### A table of elastic constant C11 and shear modulus for crystals that contain germanium

Below are 12 crystals that contain germanium. For each one the table gives the elastic constant C11 and shear modulus, as calculated with SevenNet-l3i5 in SevenNet 0.13.0.

\begin{tabular}{lrr}
\hline
crystal & C11 (GPa) & shear modulus (GPa) \\
\hline
W2SiGeO8 (I-4) & 372.20 & 68 \\
HfTiSiGeO8 (I-4m2) & 363.95 & 88 \\
YNbGe2O8 (I-4) & 334.64 & 65 \\
Mg2TiGeO6 (R3) & 310.37 & 80 \\
NaYGe2O6 (P4/mmm) & 296.17 & 101 \\
MgCdGeSnO6 (R3) & 272.37 & 60 \\
Ta3Co3SiGe2 (P-6) & 241.73 & 53 \\
HfPd4Ge (P-6m2) & 181.06 & 13 \\
Zr6NiGe2 (P-62m) & 178.65 & 37 \\
Zr2HfGeSe8 (P-42m) & 104.17 & 13 \\
MgZnSiGeP4 (I-4) & 97.00 & 29 \\
HgGeSnO (R3m) & 55.05 & 11 \\
\hline
\end{tabular}

At the top end of the shear modulus range sits NaYGe2O6 with 101 GPa, and at the bottom end sits HgGeSnO with 11 GPa. In most cases, the crystals with a higher shear modulus also show a higher elastic constant C11. Counterexample: NaYGe2O6, shear modulus 101 GPa, elastic constant C11 296.17 GPa, against W2SiGeO8, shear modulus 68 GPa, elastic constant C11 372.20 GPa. The shear modulus is higher for NaYGe2O6, the elastic constant C11 lower. Splitting the table, the 7 entries that contain oxygen come out at a mean shear modulus of 68 GPa, compared with 29 GPa for the remainder.